Calculated net spin moments per atom of crystals that contain nickel

For 8 crystals that contain nickel, the net spin moments per atom listed here were calculated with LAK, using VASP. The crystal structures had been relaxed with r2SCAN before these calculations. Only the mean atomic mass was not calculated, since it follows directly from the formula.

| crystal | mean atomic mass (u) | net moment per atom (μB) |
|---|---|---|
| Mn4Al5Ni (P4/mmm) | 41.34 | 1.1 |
| Mn4In5Ni (P4/mmm) | 85.25 | 1.5 |
| MnFeNi3Pd3 (P4mm) | 75.77 | 1.3 |
| Cr3NiSb4 (P-3m1) | 87.72 | 1.3 |
| Mn4Ga5Ni (P4/mmm) | 62.71 | 1.2 |
| Cr3NiAs4 (P-3m1) | 64.30 | 1.3 |
| Al6CoNi4Pt (P4/mmm) | 54.22 | 0.1 |
| Cr3NiPb4 (P-3m1) | 130.44 | 1.4 |

With 1.5 μB, Mn4In5Ni has the largest net spin moment per atom in the table, and Al6CoNi4Pt has the smallest, at 0.1 μB. In general, a higher mean atomic mass goes together with a larger net spin moment per atom, though not in every case.

An exception appears with Cr3NiSb4 and Mn4In5Ni. Although Cr3NiSb4 has the higher mean atomic mass (87.72 u against 85.25 u), its net spin moment per atom of 1.3 μB is smaller than the 1.5 μB of Mn4In5Ni. Going down the group in the series Mn4Al5Ni 1.1 μB, Mn4Ga5Ni 1.2 μB, Mn4In5Ni 1.5 μB, the net spin moment per atom increases throughout.